The maximum atomic spin moments were calculated for 9 crystals of three elements. The method is PBE. The program is VASP 6.6.1. The mean atomic mass is not a calculated result. It follows from the formula.

<table>
<tr><th>crystal</th><th>structure</th><th>max. spin moment of an atom (μB)</th><th>mean atomic mass (u)</th></tr>
<tr><td>MnPdPt2</td><td>P4mm</td><td>3.81</td><td>137.9</td></tr>
<tr><td>Sr3Fe2O6</td><td>I4/mmm</td><td>3.48</td><td>42.8</td></tr>
<tr><td>BaMn2As4</td><td>Fddd</td><td>1.62</td><td>78.1</td></tr>
<tr><td>V6Ni16As7</td><td>Fm-3m</td><td>1.29</td><td>61.0</td></tr>
<tr><td>Nb3Mn8Si</td><td>P3m1</td><td>0.98</td><td>62.2</td></tr>
<tr><td>Ca3MgNi14</td><td>R3m</td><td>0.46</td><td>53.7</td></tr>
<tr><td>Nb3Cr3C</td><td>Fd-3m</td><td>0.00</td><td>63.8</td></tr>
<tr><td>TaCrCo</td><td>Amm2</td><td>0.00</td><td>97.3</td></tr>
<tr><td>V12AlSn3</td><td>Pmmm</td><td>0.00</td><td>62.2</td></tr>
</table>

In this table, the mean atomic mass does not follow the maximum atomic spin moment in any clear way. Split the table into the 3 crystals that contain manganese and the rest. The mean maximum atomic spin moment is 2.14 μB for the first group and 0.87 μB for the second.